For 14 sulfur-doped crystals that contain arsenic, change in volume per atom and distance to the site's neighbours were calculated with PBEsol using GPAW. The results are given below.

| crystal | crystal structure | defect | change in volume (%) | mean distance to neighbours (Å) |
|---|---|---|---|---|
| Al2B3As5 | R3m | S-doped, cell of 30 atoms | 0.29 | 2.3520 |
| Al5AsP4 | I-4m2 | S-doped, cell of 30 atoms | -0.60 | 2.4296 |
| Al4AsP3 | Pm | S-doped, cell of 32 atoms | -0.10 | 2.4451 |
| Al4GaAs5 | R3m | S-doped, cell of 30 atoms | -0.63 | 2.4474 |
| Al2InAsP2 | P3m1 | S-doped, cell of 24 atoms | -0.39 | 2.4610 |
| GaAlAs2 | Cm | S-doped, cell of 32 atoms | -0.12 | 2.4625 |
| Ga3SbAs2 | P3m1 | S-doped, cell of 24 atoms | 0.50 | 2.5147 |
| Al2Ga2InAs5 | R3m | S-doped, cell of 30 atoms | 0.32 | 2.5309 |
| AlIn3As2P2 | Cmm2 | S-doped, cell of 32 atoms | 0.19 | 2.5823 |
| AlInSbAs | R3m | S-doped, cell of 28 atoms | -0.01 | 2.5948 |
| In5AsP4 | R3m | S-doped, cell of 40 atoms | 0.84 | 2.6364 |
| InAs | zinc blende | S-doped, cell of 32 atoms | 0.41 | 2.6484 |
| Ca2AsCl | P3m1 | S-doped, cell of 36 atoms | -0.70 | 2.7440 |
| RbSn2AsBr2 | P-6m2 | S-doped, cell of 24 atoms | -1.59 | 3.1632 |

Distance to the site's neighbours and change in volume per atom show no consistent connection in these data. The 6 crystals that contain indium have a mean change in volume per atom of 0.23 %. For the others the mean is -0.37 %. Of all entries, S-doped In5AsP4 shows the largest change in volume per atom (0.84 %) and S-doped RbSn2AsBr2 the smallest (-1.59 %).